Formation energy, density of states near the Fermi level and band gap of crystals of space group Imm2

Collected here are 13 crystals of space group Imm2 together with their formation energy, density of states near the Fermi level and band gap, as calculated in VASP with r2SCAN.

| crystal | formation energy (eV/atom) | DOS within 0.2 eV of the Fermi level (states/eV per atom) | band gap (eV) |
|---|---|---|---|
| Ti3MoN2 | −1.19 | 0.7 | 0.0 |
| Hf2GeC | −0.20 | 0.7 | 0.0 |
| ScSbTe2Se | −0.57 | 0.6 | 0.0 |
| TiVMoN3 | −1.13 | 0.6 | 0.0 |
| Pt4SiGe5 | 0.00 | 0.4 | 0.0 |
| Nb2CrCN2 | −0.85 | 0.4 | 0.0 |
| In2AuSb3 | −0.06 | 0.4 | 0.0 |
| TiW3N2 | −0.54 | 0.3 | 0.0 |
| GaSb2AsP2 | 0.19 | 0.3 | 0.0 |
| Zr3HfN4 | −1.95 | 0.2 | 0.0 |
| Ga2In3AsN4 | −0.17 | 0.1 | 0.0 |
| TaNb3N4 | −1.38 | 0.1 | 0.0 |
| Si4GeC | 0.17 | 0.0 | 0.0 |

For these crystals, there is no evident connection between the formation energy and the density of states near the Fermi level. Among the crystals, 7 contain nitrogen. Their formation energy averages −1.03 eV/atom, while that of the others averages −0.08 eV/atom. The highest formation energy belongs to GaSb2AsP2 (0.19 eV/atom) and the lowest to Zr3HfN4 (−1.95 eV/atom).